**Band gaps of crystals of space group I-42d, a worked exercise**

Consider the following 6 crystals of space group I-42d. Their band gaps were calculated using VASP at the HSE06+D3(BJ) level, and the results are given in the table. It should be borne in mind that the atomic positions and cell shapes come from a prior relaxation with PBEsol. Unlike the other columns, the mean atomic mass needs no calculation beyond the formula itself.

<table>
<tr><th>crystal</th><th>mean atomic mass (u)</th><th>band gap (eV)</th></tr>
<tr><td>MgGeP2</td><td>39.72</td><td>2.08</td></tr>
<tr><td>CdGeP2</td><td>61.75</td><td>1.78</td></tr>
<tr><td>GaCuSe2</td><td>72.80</td><td>1.37</td></tr>
<tr><td>ZnSnAs2</td><td>83.48</td><td>0.73</td></tr>
<tr><td>ZnSnSb2</td><td>106.90</td><td>0.58</td></tr>
<tr><td>CdGeAs2</td><td>83.72</td><td>0.51</td></tr>
</table>

The mean atomic mass and the band gap broadly move in opposite directions: the crystals with a higher mean atomic mass are, for the most part, those with a smaller band gap. Compare ZnSnSb2 with CdGeAs2. The mean atomic mass of ZnSnSb2 is higher (106.90 u against 83.72 u), while its band gap is larger (0.58 eV against 0.51 eV).